Computed effective hole mass, formation energy and minimum direct gap across crystals of space group P2_1/m

For 13 crystals of space group P2_1/m, the table gives effective hole mass, formation energy and minimum direct gap. The values come from PBEsol calculations that I run in VASP 6.6.1. The mean atomic mass is not a calculated result. It follows from the formula alone.

| crystal | hole mass (mₑ) | formation energy (eV/atom) | mean atomic mass (u) | minimum direct gap (eV) |
|---|---|---|---|---|
| Y2Si2O7 | 4.069 | -3.33 | 31 | 5.303 |
| CaPbF4 | 2.658 | -3.12 | 54 | 4.955 |
| SrSeO3 | 1.874 | -1.99 | 43 | 3.615 |
| PbTeO3 | 1.188 | -1.16 | 77 | 2.153 |
| BaTiAl2O6 | 1.438 | -2.84 | 34 | 2.013 |
| Na5InS4 | 0.638 | -1.02 | 36 | 1.976 |
| TaVO5 | 2.499 | -2.60 | 45 | 1.738 |
| GeSnO4 | 2.165 | -1.67 | 43 | 1.657 |
| GaBiS3 | 1.773 | -0.50 | 75 | 1.540 |
| AgBi2S3Br | 0.532 | -0.42 | 100 | 1.254 |
| MgZnCdO3 | 0.901 | -1.71 | 42 | 1.107 |
| CdSnO2 | 0.851 | -1.16 | 66 | 0.962 |
| Sc3GaN4 | 0.524 | -1.58 | 33 | 0.456 |

The minimum direct gap is largest for Y2Si2O7, at 5.303 eV, and smallest for Sc3GaN4, at 0.456 eV. On the whole, the effective hole mass rises with the minimum direct gap: where the minimum direct gap is larger, the effective hole mass tends to be larger too. Compare PbTeO3 with GeSnO4. The minimum direct gap is 2.153 eV for PbTeO3 and 1.657 eV for GeSnO4. The effective hole mass is 1.188 mₑ and 2.165 mₑ. So PbTeO3 has the larger minimum direct gap and yet the smaller effective hole mass. I find the same kind of exception when I compare Na5InS4 with GaBiS3. With 1.976 eV against 1.540 eV, Na5InS4 has the larger minimum direct gap, and still its effective hole mass is smaller: 0.638 mₑ, where GaBiS3 gives 1.773 mₑ.